Below are the calculated change in volume per atom, distance to the site's neighbours and gap between filled and empty levels of 9 niobium-doped crystals. All values were obtained with PBEsol in the unnamed code.

```
crystal	crystal structure	defect	change in volume (%)	mean distance to neighbours (Å)	gap between filled and empty levels (eV)
YTaO4	C2/c	Nb-doped, cell of 24 atoms	0.0	1.896	3.73
LaVO4	P2_1/c	Nb-doped, cell of 24 atoms	1.7	1.852	3.50
BiVO4	I4_1/amd	Nb-doped, cell of 36 atoms	1.6	1.838	2.27
TiSi2O6	C222	Nb-doped, cell of 36 atoms	1.2	1.898	0.66
Y2O3	C2/m	Nb-doped, cell of 30 atoms	-1.6	2.280	0.26
HfTiPb2O6	Pmm2	Nb-doped, cell of 40 atoms	0.8	1.974	0.00
HfTi2Pt4Sb4	I-42m	Nb-doped, cell of 44 atoms	0.3	2.641	0.00
MoSi2	P6_222	Nb-doped, cell of 27 atoms	0.9	2.630	0.00
TiS2	I4_1/amd	Nb-doped, cell of 24 atoms	-0.4	2.442	0.00
```

Averaged over the 4 crystals that contain titanium, the gap between filled and empty levels is 0.17 eV, against 1.95 eV for the rest. In most cases, a larger gap between filled and empty levels goes with a smaller distance to the site's neighbours. The tendency does not hold for Nb-doped YTaO4 and Nb-doped BiVO4. Although Nb-doped YTaO4 has the larger gap between filled and empty levels, 3.73 eV compared with 2.27 eV, its distance to the site's neighbours of 1.896 Å is larger than the 1.838 Å of Nb-doped BiVO4.